SIESTA 5.4.2 was used to calculate the electron affinity and minimum direct gap of 13 films with (110) faces with PBE, and the results were entered in the table.

\begin{tabular}{lrrrr}
\hline
crystal & crystal structure & film & electron affinity (eV) & minimum direct gap (eV) \\
\hline
SiO2(110) & I-4 & 12.5 Å & 4.3 & 3.9 \\
LiSi2N3(110) & – & 9 Å, Li at the surface & 1.8 & 3.8 \\
LiAlF4(110) & – & 9 Å, F at the surface & 3.0 & 6.6 \\
InP(110) & zinc blende & 6.3 Å & 4.3 & 1.1 \\
BN(110) & zinc blende & 16.6 Å & 4.2 & 3.0 \\
SrCa2BiP(110) & P4/mmm & 6.1 Å & 2.8 & 1.0 \\
AlN(110) & rock salt & 8.6 Å & 3.5 & 1.0 \\
InAs(110) & – & 11 Å, As at the surface & 4.0 & 0.6 \\
YScInN3(110) & – & 10 Å, Y at the surface & 2.8 & 0.7 \\
ZnTe(110) & zinc blende & 15.3 Å & 3.7 & 1.5 \\
SiC(110) & zinc blende & 12.3 Å, H-capped & 3.3 & 1.8 \\
Na2Se(110) & – & 10 Å, Na at the surface & 2.2 & 2.2 \\
InCuSe2(110) & I-42d & 4.2 Å & 4.0 & 1.3 \\
\hline
\end{tabular}

No crystal in the table exceeded LiAlF4(110) in minimum direct gap, which came to 6.6 eV, and none fell below InAs(110), at 0.6 eV. Between the minimum direct gap and the electron affinity, the table revealed no consistent tendency. Taken separately, the 4 crystals that contain indium averaged 0.9 eV in minimum direct gap, while the others averaged 2.8 eV.